Below are 10 crystals of three elements with their density and volume per atom, as calculated using the unnamed code with r2SCAN. The mean atomic mass is not a calculated result. It follows directly from the formula.

| crystal | structure | density (g/cm³) | mean atomic mass (u) | volume per atom (Å³) |
|---|---|---|---|---|
| Ti2CuRu | P4mm | 7.51 | 65 | 14.39 |
| TiInN2 | P4/nmm | 7.08 | 48 | 11.19 |
| Mo6SbS8 | R-3 | 5.72 | 64 | 18.48 |
| GaWS4 | C2/m | 5.48 | 64 | 19.30 |
| In4SbP3 | R3m | 5.00 | 84 | 27.98 |
| SiGe2Sn | P3m1 | 4.86 | 73 | 24.94 |
| LiAgS | P4_2/mmc | 4.50 | 49 | 18.07 |
| CsGeBr3 | Pnma | 4.26 | 89 | 34.70 |
| Si2GeN4 | P1 | 3.97 | 26 | 11.06 |
| MgZn2S3 | P3m1 | 3.38 | 42 | 20.57 |

Where volume per atom is larger, mean atomic mass is usually higher too. One exception: MgZn2S3 has the larger volume per atom (20.57 Å³ against 14.39 Å³ for Ti2CuRu), yet its mean atomic mass (42 u) is lower than that of Ti2CuRu (65 u). At the top of the volume per atom range sits CsGeBr3 with 34.70 Å³. At the bottom is Si2GeN4 with 11.06 Å³.